Calculated Debye temperature and longitudinal speed of sound for crystals that contain tellurium

We calculated Debye temperature and longitudinal speed of sound for 11 crystals that contain tellurium with PET-OMat-S in UPET, and the results are collected in the table below.

```
crystal        structure  elastic Debye temperature (K)  longitudinal speed of sound (km/s)
Fe2TeC            Pmc2_1                          366.3                               4.645
Ru3Te5Se              Cm                          275.6                               4.339
Zn4Te2SeS             P1                          247.2                               4.042
VPdTe2S2            P2/m                          222.8                               3.243
Sn4Te2SeS5            Cm                          214.8                               3.476
AlGaInTe3           C2/m                          205.8                               3.250
CoCu2GeTe4         I-42m                          169.9                               3.050
MgHgTeSe            Pmm2                          164.7                               3.173
CdAg2PbTeS3           Cm                          163.2                               3.261
Ag2GeTe3          Cmc2_1                          150.1                               3.080
CdAg2SnTe2Se2       Aem2                          147.5                               3.051
```

In most cases a higher longitudinal speed of sound goes along with a higher Debye temperature. The trend breaks for CdAg2PbTeS3 and VPdTe2S2. With 3.261 km/s against 3.243 km/s, the longitudinal speed of sound of CdAg2PbTeS3 is higher, while its Debye temperature of 163.2 K is lower than the 222.8 K of VPdTe2S2.